Listed here are the longitudinal speed of sound, density, Debye temperature and bulk modulus of 9 crystals that contain tantalum. All values were obtained from PBE calculations run in the unnamed code.

```
crystal     structure  longitudinal speed of sound (km/s)  density (g/cm³)  elastic Debye temperature (K)  bulk modulus (GPa)
Sr3LiTaO6        R-3c                                 5.2              5.7                         392.24                  91
Li2TaSbO6         R-3                                 6.7              6.3                         598.84                 147
LuTaO4           C2/c                                 5.1              9.5                         389.62                 155
Ta2AsP             Pc                                 5.4             11.6                         399.93                 190
TaRh3      Cu3Au type                                 5.8             13.8                         449.32                 263
TaV2B6           R-3m                                 8.7              7.7                         871.29                 287
Ta2VB6           R-3m                                 7.6             10.0                         735.94                 294
TaNbN2         P4/mmm                                 6.4             11.6                         488.56                 320
TaN         rock salt                                 5.6             15.0                         403.99                 331
```

Density and bulk modulus follow each other loosely: the crystals with a higher density are mostly those with a higher bulk modulus. Exceptions exist, such as Ta2AsP compared with TaV2B6. The density of Ta2AsP (11.6 g/cm³) is higher than that of TaV2B6 (7.7 g/cm³), but its bulk modulus (190 GPa) is lower than 287 GPa.

When only the 3 crystals that contain oxygen are considered, the mean bulk modulus is 131 GPa. The rest average 281 GPa. Of all entries, TaN has the highest bulk modulus, at 331 GPa, while Sr3LiTaO6 has the lowest bulk modulus, at 91 GPa.